Summary of outward shift of the neighbours and maximum shift of a host atom for point defects in crystals that contain zirconium

The table below lists the outward shift of the neighbours and maximum shift of a host atom of 15 point defects in crystals that contain zirconium. All values were calculated with PET-OMat-S in UPET 0.3.1.

```
crystal    crystal structure                                             defect  mean outward shift of neighbours (Å)  max. shift of a host atom (Å)
ZrAl2               P6_3/mmc         Al vacancy (site 2 of 2), cell of 35 atoms                                -0.150                          0.161
ZrS2                       –                Zr vacancy, sheet, cell of 35 atoms                                -0.085                          0.114
Zr4Co7Si6              Im-3m                       Zr vacancy, cell of 33 atoms                                -0.071                          0.142
Zr2As3Se                P4mm         As vacancy (8-fold site), cell of 23 atoms                                -0.069                          0.174
ZrSi2                   Fddd                       Zr vacancy, cell of 35 atoms                                -0.033                          0.175
ZrHfO4                  P2_1                Zr-on-Hf antisite, cell of 24 atoms                                 0.014                          0.017
ZrN                NiAs type                        N vacancy, cell of 35 atoms                                 0.025                          0.059
Zr2NbMoC4               C2/m                Zr-on-Nb antisite, cell of 32 atoms                                 0.036                          0.039
ZrNb3C4                 R-3m         Nb vacancy (site 1 of 2), cell of 31 atoms                                 0.044                          0.070
ZrTaC2                P4/mmm                Zr-on-Ta antisite, cell of 32 atoms                                 0.047                          0.054
ZrCu4Ag                F-43m                Zr-on-Cu antisite, cell of 24 atoms                                 0.072                          0.132
ZrHfTi2O8                 P2  Hf-on-Ti antisite (site 1 of 2), cell of 36 atoms                                 0.076                          0.097
Zr2HfN3                P-3m1                       Hf vacancy, cell of 35 atoms                                 0.118                          0.121
Zr3HfO8                I-42m         Zr vacancy (site 1 of 2), cell of 23 atoms                                 0.171                          0.216
SrZrN2                  R-3m                       Zr vacancy, cell of 27 atoms                                 0.305                          0.315
```

Of the crystals in the table, the Zr vacancy in SrZrN2 has the largest maximum shift of a host atom, at 0.315 Å, and the Zr-on-Hf antisite in ZrHfO4 has the smallest, at 0.017 Å. There is no clear connection between the maximum shift of a host atom and the outward shift of the neighbours of these crystals.